For 12 crystals that contain gallium, the density and shear modulus given here were computed at the PET-OMat-S level using UPET 0.3.1. Unlike the other columns, the mean atomic mass is obtained from the formula rather than from the calculations.

| crystal | structure | mean atomic mass (u) | density (g/cm³) | shear modulus (GPa) |
|---|---|---|---|---|
| Ga2InBSb4 | Pmm2 | 94 | 5.525 | 27 |
| AlGa2Sb3 | Imm2 | 89 | 4.890 | 29 |
| Ga7Mo | Fm-3m | 73 | 7.374 | 7 |
| LaMn4Ga8 | I4/mmm | 70 | 7.276 | 49 |
| Ga2BSbAs2 | Cm | 70 | 5.343 | 41 |
| GaB2Sb2As | Imm2 | 68 | 5.671 | 58 |
| AlGa5As3P3 | Pmm2 | 58 | 4.312 | 43 |
| GaInN2 | P-4m2 | 53 | 6.388 | 76 |
| Ga7P5N2 | R3m | 48 | 4.377 | 50 |
| Al3Ga2InAsP5 | Cm | 47 | 3.526 | 42 |
| Al2GaIn3N6 | C2/m | 46 | 6.981 | 101 |
| YMgGaSnN4 | Pm | 45 | 5.076 | 49 |

The shear moduli range from 7 GPa for Ga7Mo to 101 GPa for Al2GaIn3N6. Taken as a whole, the entries with a higher mean atomic mass show a lower shear modulus in most cases. GaB2Sb2As and Al3Ga2InAsP5 run counter to this tendency. GaB2Sb2As has the higher mean atomic mass of the two, 68 u against 47 u, but a higher shear modulus, 58 GPa against 42 GPa. A further exception is GaInN2 compared with YMgGaSnN4: the mean atomic mass of GaInN2 is higher (53 u against 45 u), yet its shear modulus is higher (76 GPa against 49 GPa). A mean shear modulus of 69 GPa is found for the 4 crystals that contain nitrogen, against 37 GPa for all other entries.